The table below lists the volume per atom and estimated Vickers hardness of 11 crystals that contain arsenic, as calculated with PET-MAD-S 1.6 in UPET 0.3.1. No calculation enters the mean atomic mass, which is determined by the formula of each crystal.

```
crystal              mean atomic mass (u)  volume per atom (Å³)  estimated Vickers hardness (GPa)
In4Sb3As (P-4m2)                      112                 33.22                              3.38
In6SbAs5 (Pm)                          99                 29.43                              3.45
Ga5Sb4As (I-4m2)                       91                 27.63                              4.87
Al3In3Sb4As2 (P3m1)                    89                 29.95                              3.71
In2AsP (R3m)                           84                 27.05                              3.99
In3AsP2 (Pmn2_1)                       80                 26.58                              4.23
In4AsP2N (P-42m)                       76                 23.38                              4.43
AlIn2AsP2 (Cm)                         66                 24.65                              5.13
Al5InSbAs3P2 (P1)                      55                 23.95                              5.50
Al2GaAs2P (I-4m2)                      51                 22.09                              6.34
AlB4As2P3 (R3m)                        31                 14.00                             15.18
```

In general, a higher mean atomic mass goes together with a lower estimated Vickers hardness in this set, although the relation is not strict. Ga5Sb4As and In2AsP illustrate that the relation is not strict: Ga5Sb4As has the higher mean atomic mass of the two (91 u against 84 u), yet the higher estimated Vickers hardness (4.87 GPa against 3.99 GPa). For the subset of 8 crystals that contain indium, the average estimated Vickers hardness amounts to 4.23 GPa, whereas the other crystals give an average of 8.80 GPa. At the upper end of the estimated Vickers hardness values stands AlB4As2P3, with 15.18 GPa. At the lower end stands In4Sb3As, with 3.38 GPa.